# Outward shift of the neighbours and density of states near the Fermi level in a set of selenium vacancies in crystals that contain selenium

The table below gives the outward shift of the neighbours and density of states near the Fermi level of 11 selenium vacancies in crystals that contain selenium, calculated with rVV10 in the unnamed plane-wave code.

```
crystal     crystal structure                                                defect  mean outward shift of neighbours (Å)  DOS within 0.4 eV of the Fermi level (states/eV per atom)
MnSb2Se4                 C2/m            Se vacancy (site 4 of 4), cell of 27 atoms                                -0.119                                                      0.222
ZrTaSn2Se8               P2/m  Se vacancy (next to 2 Sn and 1 Ta), cell of 35 atoms                                 0.102                                                      0.264
Hf3TaTeSe7               P3m1            Se vacancy (site 5 of 7), cell of 35 atoms                                 0.304                                                      0.426
TaMoSe4                    Cm            Se vacancy (site 1 of 4), cell of 35 atoms                                 0.210                                                      0.479
P8TeSe3                  P3m1            Se vacancy (site 1 of 3), cell of 47 atoms                                -0.018                                                      0.275
TaPt3Se4S4               P3m1            Se vacancy (site 4 of 4), cell of 35 atoms                                -0.035                                                      0.356
AuSe                     C2/m            Se vacancy (site 1 of 2), cell of 23 atoms                                -0.285                                                      0.255
Pt5Te2Se8               P-3m1            Se vacancy (site 4 of 4), cell of 44 atoms                                -0.006                                                      0.372
NbW3Se8                  Pmm2            Se vacancy (site 1 of 4), cell of 23 atoms                                -0.196                                                      0.216
TaW3Te4Se4               P3m1            Se vacancy (site 3 of 4), cell of 35 atoms                                 0.519                                                      0.381
Sn2TeSeS2                  P1            Se vacancy (site 1 of 2), cell of 23 atoms                                 0.020                                                      0.333
```

The outward shift of the neighbours ranges from -0.285 Å for the Se vacancy in AuSe up to 0.519 Å for the Se vacancy in TaW3Te4Se4. The outward shift of the neighbours and the density of states near the Fermi level broadly rise together: entries whose outward shift of the neighbours is larger mostly have a density of states near the Fermi level that is higher too. An exception is the Se vacancy in ZrTaSn2Se8 compared with the Se vacancy in TaPt3Se4S4: although the outward shift of the neighbours of the Se vacancy in ZrTaSn2Se8 is larger (0.102 Å against -0.035 Å), its density of states near the Fermi level is lower (0.264 states/eV per atom against 0.356 states/eV per atom). The comparison of the Se vacancy in TaW3Te4Se4 with the Se vacancy in TaMoSe4 gives a further counter-example. The outward shift of the neighbours of the Se vacancy in TaW3Te4Se4 is larger (0.519 Å versus 0.210 Å), yet its density of states near the Fermi level is lower, at 0.381 states/eV per atom as opposed to 0.479 states/eV per atom. Averaged over the 5 crystals that contain tantalum, the outward shift of the neighbours is 0.220 Å. For the remaining crystals the average is -0.101 Å.